Overview of band gaps in crystals that contain barium

For this table we calculated the band gaps of 9 crystals that contain barium, using LDA as implemented in SIESTA. The geometries going into these calculations come from a prior relaxation with PBEsol. No calculation was needed for the mean atomic mass, because it is set by the formula of each crystal.

```
crystal	mean atomic mass (u)	band gap (eV)
BaSrZr2O6 (R3m)	50	3.177
Ba2LiAlO4 (P4/mmm)	47	1.833
BaSr2Ti3O9 (P4/mmm)	40	1.735
Ba2LiInO4 (P4/mmm)	58	1.267
BaCaSn2O6 (P4/mmm)	51	0.855
Ba5As3H (P6_3/mcm)	101	0.459
BaHfNiO4 (I4mm)	63	0.000
Ba2CdNiC6 (Fm-3m)	52	0.000
BaRuO3 (cubic perovskite)	57	0.000
```

There is a general trend in the table for the band gap to be smaller where the mean atomic mass is higher. The trend does not hold for BaSrZr2O6 and BaSr2Ti3O9. BaSrZr2O6 has a higher mean atomic mass than BaSr2Ti3O9 (50 u and 40 u). Its band gap of 3.177 eV is still larger than the 1.735 eV of BaSr2Ti3O9. Similar mean atomic mass does not guarantee similar band gap: BaSrZr2O6 has 50 u and 3.177 eV, while BaCaSn2O6 has 51 u and 0.855 eV. Calculations of this kind do not show whether all of these crystals can actually be made, and some of them exist only on paper.